Results for films that contain aluminium: ionisation energy and electron affinity

Here you find 6 films that contain aluminium, each with its ionisation energy and electron affinity. These numbers come from PBE+D3(BJ) calculations run in SIESTA 5.4.2. For the geometry, we used structures that had already been relaxed with LDA.

```
crystal             crystal structure    film  ionisation energy (eV)  electron affinity (eV)
Al3GaSbAs3(010)                    Cm  10.2 Å                     4.9                     4.3
AlB3As2P2(11-20)                  R3m   6.8 Å                     5.1                     4.5
Al3In2As3P2(11-20)                R3m   8.1 Å                     5.2                     4.0
AlAs(10-10)                  wurtzite   6.9 Å                     5.3                     3.7
AlP(10-10)                   wurtzite  16.6 Å                     5.5                     3.7
AlGaO3(11-20)                     R3c   7.3 Å                     7.0                     4.6
```

For these crystals, the ionisation energy and the electron affinity appear to be unrelated.